Computed density of states near the Fermi level and work function for films with (001) faces

The table below gives density of states near the Fermi level and work function for 11 films with (001) faces. All values were obtained from LDA calculations carried out in Quantum ESPRESSO 7.5.

| crystal | crystal structure | film | DOS within 0.2 eV of the Fermi level (states/eV per atom) | work function (eV) |
|---|---|---|---|---|
| ZrTiSi4(001) | – | 8 Å, Zr at the surface | 0.5 | 3.696 |
| MgCuO2(001) | – | 8 Å, Cu at the surface | 0.5 | 5.675 |
| WSiGe(001) | Cmcm | 4.6 Å | 0.9 | 4.867 |
| ZrS(001) | P4/nmm | 21.4 Å | 0.6 | 3.601 |
| TiNi(001) | Cmcm | 13.8 Å | 0.8 | 4.151 |
| HfC(001) | rock salt | 11.4 Å | 0.1 | 4.486 |
| Nb2V3Si10(001) | – | 10 Å, Nb at the surface | 0.6 | 3.969 |
| TiSi2(001) | – | 8 Å, Ti at the surface | 0.7 | 3.978 |
| Ta2V3Si10(001) | – | 10 Å, Ta at the surface | 0.6 | 4.144 |
| VO2(001) | P4_2/mnm | 6.8 Å | 0.7 | 4.707 |
| NbC(001) | rock salt | 13.3 Å | 0.3 | 4.024 |

No systematic connection between the work function and the density of states near the Fermi level is apparent in these results.